## Point defects in crystals that contain copper: density of states near the Fermi level and distance to the site's neighbours

For 14 point defects in crystals that contain copper, the density of states near the Fermi level and distance to the site's neighbours were calculated with r2SCAN using VASP 6.6.1. The results are collected in the following table.

\begin{tabular}{lrrrr}
\hline
crystal & crystal structure & defect & DOS within 0.4 eV of the Fermi level (states/eV per atom) & mean distance to neighbours (Å) \\
\hline
SrCu2O3 & Cmmm & 16.7\% F & 0.31 & 2.105 \\
ZnCuO2 & P3m1 & 25\% Bi & 0.51 & 2.230 \\
CuS & P6\_3/mmc & 5.56\% As & 0.31 & 2.338 \\
Cu2Se & Cmcm & 25\% As & 0.18 & 2.354 \\
AlCu & C2/m & 6.67\% Zn & 0.21 & 2.614 \\
Li2CuP & P6\_3/mmc & Mg-doped, cell of 32 atoms & 0.07 & 2.694 \\
SrCu4As2 & R-3m & 25\% Si & 0.24 & 2.716 \\
Cu2AgSn & P-6m2 & Cd-doped, cell of 32 atoms & 0.38 & 2.716 \\
Ti3Al2Cu2 & I4mm & 25\% Pt & 0.67 & 2.741 \\
In2Cu3Pd3 & Pmm2 & 8.33\% Au & 0.32 & 2.759 \\
Al4CuRu & P4/mmm & 12.5\% Zn & 0.33 & 2.762 \\
Al2CuAg & R3m & 25\% Au & 0.29 & 2.789 \\
Cu3PTe4 & I-42m & Cd-doped, cell of 32 atoms & 0.26 & 2.826 \\
MgAl2Cu & Cmcm & Cd-doped, cell of 32 atoms & 0.26 & 2.894 \\
\hline
\end{tabular}

Of all crystals listed, Cd-doped MgAl2Cu shows the largest distance to the site's neighbours (2.894 Å). At the other end of the range stands SrCu2O3 with 16.7% F, with 2.105 Å. No clear relation between distance to the site's neighbours and density of states near the Fermi level can be seen in this table.